**Change in volume per atom, distance to the site's neighbours and gap between filled and empty levels in point defects in crystals that contain tantalum**

Calculations with r2SCAN+rVV10 in the unnamed code provide the change in volume per atom, distance to the site's neighbours and gap between filled and empty levels of the 10 point defects in crystals that contain tantalum compiled below.

```
crystal    crystal structure                      defect  change in volume (%)  mean distance to neighbours (Å)  gap between filled and empty levels (eV)
ScTaO4                  P2/c                    12.5% Ir                 -0.30                           1.9705                                      0.48
Ta2NiO6             P4_2/mnm  Al-doped, cell of 36 atoms                 -1.21                           1.9500                                      0.00
TaAs                  I4_1md  Si-doped, cell of 36 atoms                 -0.25                           2.5872                                      0.00
Y3TaO7                  Cmcm  Hf-doped, cell of 44 atoms                  0.40                           2.0628                                      0.00
TaNbO5                    Pm   N-doped, cell of 28 atoms                 -0.06                           1.9898                                      1.35
K3TaO8                 I-42m  Sr-doped, cell of 24 atoms                 -0.77                           2.5143                                      0.00
TaInO4                  P2/c  Ge-doped, cell of 24 atoms                 -1.42                           2.0821                                      0.23
YTaO4                   C2/c  Ca-doped, cell of 24 atoms                  0.61                           2.4084                                      0.00
ScTaPb2O6               Pmm2  Sn-doped, cell of 40 atoms                  0.08                           2.5388                                      2.66
Ta2O5                   Pmmn                    6.25% Cr                 -1.01                           1.8791                                      1.13
```

Sorting the crystals by distance to the site's neighbours does not produce any clear ordering in gap between filled and empty levels. Sr-doped K3TaO8 (2.5143 Å) and Sn-doped ScTaPb2O6 (2.5388 Å) are nearly matched in distance to the site's neighbours. Their gap between filled and empty levels, by contrast, is 0.00 eV and 2.66 eV, respectively.